Calculated electron affinity, mean nearest-neighbour distance, ionisation energy and surface energy for films with (100) faces

This covers 7 films with (100) faces. The electron affinity, mean nearest-neighbour distance, ionisation energy and surface energy in the table were all obtained from r2SCAN calculations in VASP 6.6.1.

| crystal | crystal structure | film | electron affinity (eV) | mean nearest-neighbour distance (Å) | ionisation energy (eV) | surface energy (J/m²) |
|---|---|---|---|---|---|---|
| CsCrCl3(100) | C2/m | 18.6 Å | 2.8 | 2.64 | 3.6 | 0.14 |
| ZnCdTe2(100) | Pmn2_1 | 9.0 Å | 3.4 | 2.65 | 5.6 | 0.23 |
| Ga2In3P5(100) | C2 | 9.0 Å | 3.4 | 2.42 | 4.7 | 1.20 |
| HfO2(100) | P4_2/nmc | 7.1 Å | 1.8 | 2.00 | 6.1 | 1.26 |
| TaNO(100) | P2_1/c | 9.8 Å | 5.1 | 1.98 | 7.1 | 1.52 |
| Hf2N2O(100) | C2/m | 11.1 Å | 2.7 | 2.07 | 4.9 | 1.83 |
| FeB2(100) | Pnma | 4.8 Å | 5.2 | 1.77 | 5.3 | 2.75 |

Of all the crystals listed, FeB2(100) has the highest surface energy and CsCrCl3(100) the lowest surface energy: 2.75 J/m² and 0.14 J/m², respectively. Going up in mean nearest-neighbour distance, the surface energy mostly goes down: a larger mean nearest-neighbour distance tends to come with a lower surface energy. A case that breaks the pattern is ZnCdTe2(100). Its mean nearest-neighbour distance is larger than that of CsCrCl3(100) (2.65 Å vs. 2.64 Å), and still its surface energy is higher, 0.23 J/m² against 0.14 J/m² for CsCrCl3(100).